What follows is a table of work function, surface energy and mean nearest-neighbour distance for 9 films that contain cobalt, computed with PBEsol in GPAW.

| crystal | crystal structure | film | work function (eV) | surface energy (J/m²) | mean nearest-neighbour distance (Å) |
|---|---|---|---|---|---|
| LuCoCuP2(100) | I-4m2 | 7.5 Å | 4.0 | 1.68 | 2.3220 |
| CoPd(11-20) | WC type | 6.6 Å | 4.7 | 2.15 | 2.4287 |
| Co3Pd(110) | Pmmm | 4.1 Å | 5.1 | 2.09 | 2.3930 |
| Al2CoCu(100) | Pmn2_1 | 4.1 Å | 4.6 | 1.61 | 2.3913 |
| TiAlCoRh(110) | P4mm | 6.4 Å | 4.7 | 1.95 | 2.4752 |
| FeCo(110) | CsCl type | 7.9 Å | 5.0 | 2.66 | 2.3896 |
| CoIrGe2(100) | P2_1 | 14.2 Å | 4.7 | 1.79 | 2.3804 |
| HfCo2Si(110) | P4/mmm | 3.9 Å | 4.3 | 1.93 | 2.4469 |
| Co2Ge(010) | Pnma | 5.7 Å | 4.8 | 2.13 | 2.3792 |

The largest work function in the table belongs to Co3Pd(110) at 5.1 eV, and the smallest to LuCoCuP2(100) at 4.0 eV. In general, a larger work function comes with a higher surface energy in this table. Against the tendency, Co3Pd(110) and CoPd(11-20) stand the other way round in surface energy: Co3Pd(110) has the larger work function (5.1 eV vs. 4.7 eV), but a surface energy of 2.09 J/m², which is lower than 2.15 J/m².